With PBE in VASP, the formation energy and volume per atom were calculated for 8 crystals that contain dysprosium, and the table collects the results.

\begin{tabular}{lrrr}
\hline
crystal & structure & formation energy (eV/atom) & volume per atom (Å³) \\
\hline
Dy2Ni2P3 & Cmcm & -0.99 & 15.96 \\
Dy2Co3Si5 & C2/c & -0.78 & 14.79 \\
DyTm5Mn6Si6 & Imm2 & -0.50 & 17.75 \\
Dy2Ga2Fe & C2/m & -0.44 & 20.89 \\
DyNi3Au2 & P6/mmm & -0.35 & 16.18 \\
Dy4MgCo & F-43m & -0.15 & 25.78 \\
Dy2Fe15Co2C & C2/m & -0.04 & 12.88 \\
DyTmFe6 & P6\_3/mmc & 0.17 & 15.50 \\
\hline
\end{tabular}

The volume per atom ranges from 12.88 Å³ for Dy2Fe15Co2C to 25.78 Å³ for Dy4MgCo. No evident pattern links the volume per atom to the formation energy among these crystals. Although the volume per atom of Dy2Ni2P3 (15.96 Å³) is close to that of DyNi3Au2 (16.18 Å³), their formation energy differs clearly: -0.99 eV/atom against -0.35 eV/atom.